### Surface energy and electron affinity across films that contain oxygen

This page lists the surface energy and electron affinity of 13 films that contain oxygen. I calculated all values with PW91 in SIESTA 5.4.2.

| crystal | crystal structure | film | surface energy (J/m²) | electron affinity (eV) |
|---|---|---|---|---|
| BaO2(001) | I4/mmm | 3.5 Å | 0.303 | 1.24 |
| MgO(001) | rock salt | 4.2 Å | 1.014 | 1.59 |
| Mg2ZnO3(001) | Immm | 13.6 Å | 2.225 | 2.63 |
| YTaO4(010) | P2/c | 10.8 Å | 0.680 | 3.30 |
| MgZnO2(11-20) | R-3m | 4.5 Å | 2.120 | 3.78 |
| TiO2(001) | P4_2/mnm | 4.4 Å | 1.978 | 3.92 |
| TaInO4(010) | P2/c | 11.6 Å | 0.757 | 4.18 |
| ZnCdO2(110) | P4/mmm | 4.5 Å | 0.642 | 4.53 |
| ZnO(10-10) | wurtzite | 8.5 Å | 1.060 | 4.72 |
| ZrSiO4(110) | F-43m | 8.8 Å | 1.429 | 4.78 |
| GeO2(0001) | P3_121 | 11.5 Å | 0.599 | 5.09 |
| Au2O3(010) | Fdd2 | 6.5 Å | 1.218 | 6.45 |
| SnO2(100) | rutile | 7.2 Å | 1.094 | 6.55 |

I see no clear relation between electron affinity and surface energy in this table. Surface energy ranges from 0.303 J/m² for BaO2(001) up to 2.225 J/m² for Mg2ZnO3(001). Averaged over the 3 crystals that contain magnesium, the surface energy is 1.786 J/m², against 0.976 J/m² for the rest.